Crystals of space group Cm: formation energy, density, effective hole mass and volume per atom

This file covers 12 crystals of space group Cm. Their formation energy, density, effective hole mass and volume per atom are results of calculations with LDA in VASP 6.6.1, not measured values. LDA usually gives volumes slightly smaller than measured, and so densities slightly too high.

```
crystal        formation energy (eV/atom)  density (g/cm³)  hole mass (mₑ)  volume per atom (Å³)
Ge3C5                               0.764            5.627             0.5                10.253
LaYSc2O6                           -3.849            5.426             1.8                12.661
ZrHfIn4Si2O14                      -2.714            5.764             2.5                13.213
Be6TeSe5                           -0.725            4.605             0.3                17.324
MgCu2SiSe3S                        -0.602            4.611             0.4                20.189
Al2Ga3As4P                         -0.393            4.535             0.2                21.744
GaAl3As4                           -0.421            4.175             0.2                22.389
Zn4TeSe3                           -0.569            5.646             0.2                23.016
AlGa2InAs4                         -0.300            5.136             0.1                23.480
AlGaInAs3                          -0.320            5.059             0.1                23.867
Zn5CdTe3Se3                        -0.490            5.800             0.2                25.266
ZnCd3Se4                           -0.558            5.768             0.1                25.858
```

Across the table, the volume per atom mostly falls as the effective hole mass rises, though not in every case. The tendency does not hold for ZrHfIn4Si2O14 and Ge3C5. Although the effective hole mass of ZrHfIn4Si2O14 is larger (2.5 mₑ compared with 0.5 mₑ), its volume per atom, 13.213 Å³, is larger than that of Ge3C5, 10.253 Å³. Another exception is found for Zn5CdTe3Se3 and AlGa2InAs4. Of the two, Zn5CdTe3Se3 has the larger effective hole mass, at 0.2 mₑ against 0.1 mₑ, while its volume per atom (25.266 Å³) is larger than that of AlGa2InAs4 (23.480 Å³). Of the crystals listed, 3 contain zinc. Their mean volume per atom is 24.713 Å³, against 18.347 Å³ for the remainder.